# Calculated mean nearest-neighbour distance, formation energy and density for crystals that contain scandium

The table holds calculated mean nearest-neighbour distance, formation energy and density. It covers 16 crystals that contain scandium. The calculations used PET-OMat-S in UPET 0.3.1. Unlike the other columns, the mean atomic mass follows from the formula.

```
crystal	mean nearest-neighbour distance (Å)	formation energy (eV/atom)	mean atomic mass (u)	density (g/cm³)
ScTiN2 (P3m1)	2.1710	-1.879	30.21	4.798
Sc3AlN4 (Imm2)	2.0570	-1.664	27.23	3.543
ScAlN2 (I4_1/amd)	2.0452	-1.504	24.99	4.089
YSc4AlInN7 (Imm2)	2.2236	-1.409	36.33	5.083
Sc2GaN3 (P-3m1)	2.2113	-1.303	33.61	5.093
Sc4AlBN6 (P3m1)	1.9273	-1.287	25.14	3.308
Sc2Al3BN6 (Cm)	1.8290	-1.267	22.14	3.382
YScInN3 (Cmmm)	2.3123	-1.107	48.45	6.094
Sc3AlIn2N6 (P31m)	2.0376	-1.076	39.63	4.621
Y3Sc2In3N8 (Cm)	2.3287	-1.039	50.82	6.339
ScInSe3 (P6_3/mmc)	2.6860	-0.954	79.34	4.811
Sc2Ge2Te5 (Cm)	2.8432	-0.682	97.02	5.455
Sc2ZnAl (Heusler)	2.9212	-0.425	45.57	3.943
MgScBiSb (P4/nmm)	3.0686	-0.379	100.00	6.558
ScMnCo (Imma)	2.5175	-0.266	52.94	6.370
Sc2GaBBi4 (P3m1)	2.6915	0.255	125.80	6.547
```

There is a positive tendency. Where the mean atomic mass is higher, the formation energy is mostly higher too. An exception: ScTiN2 has a higher mean atomic mass than Sc2Al3BN6 (30.21 u against 22.14 u). Its formation energy is lower all the same (−1.879 eV/atom against −1.267 eV/atom). The mean formation energy is −1.353 eV/atom for the 10 crystals that contain nitrogen, and −0.408 eV/atom for the rest.